In the table that follows, each of 13 films with (11-20) faces is listed with its work function and density of states near the Fermi level, as calculated in VASP with r2SCAN. We start from structures that had already been relaxed with PBE.

\begin{tabular}{lrrrr}
\hline
crystal & crystal structure & film & work function (eV) & DOS within 0.2 eV of the Fermi level (states/eV per atom) \\
\hline
RhRu(11-20) & R-3m & 5.4 Å & 4.70 & 1.515 \\
GeSn(11-20) & NiAs type & 8.2 Å & 4.53 & 0.537 \\
CuAuSnBi(11-20) & P3m1 & 8.9 Å & 4.47 & 0.417 \\
InAg2(11-20) & R-3m & 4.7 Å & 4.39 & 0.455 \\
MoN(11-20) & WC type & 7.2 Å & 4.36 & 0.607 \\
CaAlSi(11-20) & P-6m2 & 12.6 Å & 4.26 & 0.345 \\
RuMo(11-20) & WC type & 8.3 Å & 4.16 & 0.937 \\
NbN(11-20) & WC type & 7.4 Å & 4.13 & 0.521 \\
Be(11-20) & hcp & 10.2 Å & 3.99 & 0.076 \\
Zr3MoN4(11-20) & P-6m2 & 7.8 Å & 3.71 & 0.555 \\
InTl(11-20) & R-3m & 8.7 Å & 3.69 & 0.536 \\
ZrAl(11-20) & WC type & 9.2 Å & 3.07 & 0.721 \\
ZrTi3N4(11-20) & R-3m & 7.7 Å & 2.74 & 0.467 \\
\hline
\end{tabular}

The work function is largest for RhRu(11-20), at 4.70 eV, and smallest for ZrTi3N4(11-20), at 2.74 eV. The work function does not follow the density of states near the Fermi level in any obvious way here. If we split the table, the 3 crystals that contain zirconium come to a mean work function of 3.17 eV, and the remaining ones to 4.27 eV.